### Table of mean nearest-neighbour distance, formation energy, density and net spin moment per atom for crystals that contain iron

This table lists the mean nearest-neighbour distance, formation energy, density and net spin moment per atom of 18 crystals that contain iron, which I calculated with BEEF-vdW in VASP.

```
crystal     structure  mean nearest-neighbour distance (Å)  formation energy (eV/atom)  density (g/cm³)  net moment per atom (μB)
Fe2PdPt5       I4/mmm                                2.778                     -0.1791             16.3                     1.110
Fe2CoPt5       I4/mmm                                2.742                     -0.1795             16.3                     1.270
Fe2NiPt5       I4/mmm                                2.737                     -0.1867             16.2                     1.148
MnFe2Pt5       I4/mmm                                2.759                     -0.2314             15.8                     1.513
FeCoPtMo       P4/nmm                                2.640                     -0.0977             12.3                     1.004
FeCo2Pb       Heusler                                2.663                      0.3392             10.9                     1.458
Fe2CoPb         F-43m                                2.662                      0.3797             10.8                     1.514
Fe2CoSn         F-43m                                2.601                      0.0196              8.9                     1.409
InFeCo2       Heusler                                2.599                      0.0710              8.9                     1.286
FeRu5Sn6         C2/m                                2.699                     -0.0077              8.7                     0.418
Fe2CoGe         F-43m                                2.480                     -0.1481              8.6                     1.293
GaFeCo2       Heusler                                2.483                     -0.2303              8.6                     1.256
GaFe2Co         F-43m                                2.493                     -0.1457              8.4                     1.403
AlFe2Sn       Heusler                                2.598                      0.0064              7.9                     0.061
Fe2CoSi         F-43m                                2.430                     -0.3601              7.5                     1.246
FeNiP           P-62m                                2.243                     -0.4411              7.3                     0.435
Ti2FeCoSb2        R3m                                2.561                     -0.4434              7.2                     0.153
Ga2Fe2S5        P-3m1                                2.349                     -0.4824              3.8                     0.842
```

Replacing one element by the next one down its group raises the density each time: Fe2CoSi 7.5 g/cm³, Fe2CoGe 8.6 g/cm³, Fe2CoSn 8.9 g/cm³, Fe2CoPb 10.8 g/cm³. I see a tendency for crystals with a higher density to have a larger mean nearest-neighbour distance too, with some exceptions. Against this tendency, the mean nearest-neighbour distance of FeCoPtMo (2.640 Å) is smaller than that of FeRu5Sn6 (2.699 Å), although FeCoPtMo has a higher density (12.3 g/cm³ against 8.7 g/cm³). I see the same kind of exception for Fe2CoGe and Ti2FeCoSb2. With 8.6 g/cm³, Fe2CoGe has a higher density than Ti2FeCoSb2 with 7.2 g/cm³, but its mean nearest-neighbour distance of 2.480 Å is smaller than the 2.561 Å of Ti2FeCoSb2.